## The formation energy, mean nearest-neighbour distance and density of crystals that contain phosphorus

Below you will find 9 crystals that contain phosphorus, each with its formation energy, mean nearest-neighbour distance and density. These numbers were calculated, not measured: the method is PET-MAD-S 1.6+D3(BJ), and the program is UPET 0.3.1.

```json
[
  {"crystal": "Ga3SbAsP", "structure": "Cm", "formation energy (eV/atom)": -0.36, "mean nearest-neighbour distance (Å)": 2.42, "density (g/cm³)": 5.179},
  {"crystal": "ZnAlPS", "structure": "R3m", "formation energy (eV/atom)": -0.90, "mean nearest-neighbour distance (Å)": 2.31, "density (g/cm³)": 3.269},
  {"crystal": "AlGaAsP", "structure": "I2_12_12_1", "formation energy (eV/atom)": -0.56, "mean nearest-neighbour distance (Å)": 2.39, "density (g/cm³)": 3.951},
  {"crystal": "In2AsP", "structure": "R3m", "formation energy (eV/atom)": -0.36, "mean nearest-neighbour distance (Å)": 2.57, "density (g/cm³)": 5.228},
  {"crystal": "In2AsP", "structure": "P-4m2", "formation energy (eV/atom)": -0.36, "mean nearest-neighbour distance (Å)": 2.57, "density (g/cm³)": 5.226},
  {"crystal": "Al2GaAs2P", "structure": "Cm", "formation energy (eV/atom)": -0.58, "mean nearest-neighbour distance (Å)": 2.39, "density (g/cm³)": 3.879},
  {"crystal": "AlInP2", "structure": "R3m", "formation energy (eV/atom)": -0.51, "mean nearest-neighbour distance (Å)": 2.40, "density (g/cm³)": 3.726},
  {"crystal": "Zn2PI", "structure": "R3m", "formation energy (eV/atom)": -0.46, "mean nearest-neighbour distance (Å)": 2.39, "density (g/cm³)": 4.785},
  {"crystal": "Ga2AsP", "structure": "R3m", "formation energy (eV/atom)": -0.47, "mean nearest-neighbour distance (Å)": 2.37, "density (g/cm³)": 4.814}
]
```

Crystals with a higher density mostly have a higher formation energy as well. Here is one case that does not fit: the density is 3.951 g/cm³ for AlGaAsP and 3.726 g/cm³ for AlInP2, while the formation energy is -0.56 eV/atom for AlGaAsP and -0.51 eV/atom for AlInP2, so AlGaAsP has the lower formation energy of the two. The crystals that contain aluminium, 4 in all, have a mean formation energy of -0.64 eV/atom, while the other crystals have a mean of -0.40 eV/atom. Calculations of this kind say nothing about whether each of these crystals can be made, and some of them exist only on paper.